For 10 crystals of space group P-62m, the table gives band gaps. Everything in it was computed with HSE06@PBE in GPAW. The atomic positions and cells were relaxed with PBE first, and the calculations here were run on those structures. Mean atomic mass is just worked out from the formula, so it isn't a computed result like the other columns.

```
crystal     band gap (eV)  mean atomic mass (u)
NaO                   3.8                 19.49
NaS                   1.9                 27.52
CaLiAs                2.2                 40.65
Na2OsO4               1.6                 42.89
K5AgS3                2.1                 44.39
NaSrP                 2.0                 47.19
K5NaSe3               1.9                 50.60
Ba2NaLiP2             1.6                 61.09
Ba2NaLiAs2            1.4                 75.74
Rb5AgSe3              1.7                 85.79
```

The largest band gap here belongs to NaO, at 3.8 eV. The smallest band gap belongs to Ba2NaLiAs2, at 1.4 eV. There is a general tendency for the band gap to be smaller where the mean atomic mass is higher, with some exceptions. A case that breaks the pattern is K5NaSe3. Its mean atomic mass is higher than that of Na2OsO4 (50.60 u vs. 42.89 u), and still its band gap is larger, 1.9 eV against 1.6 eV for Na2OsO4.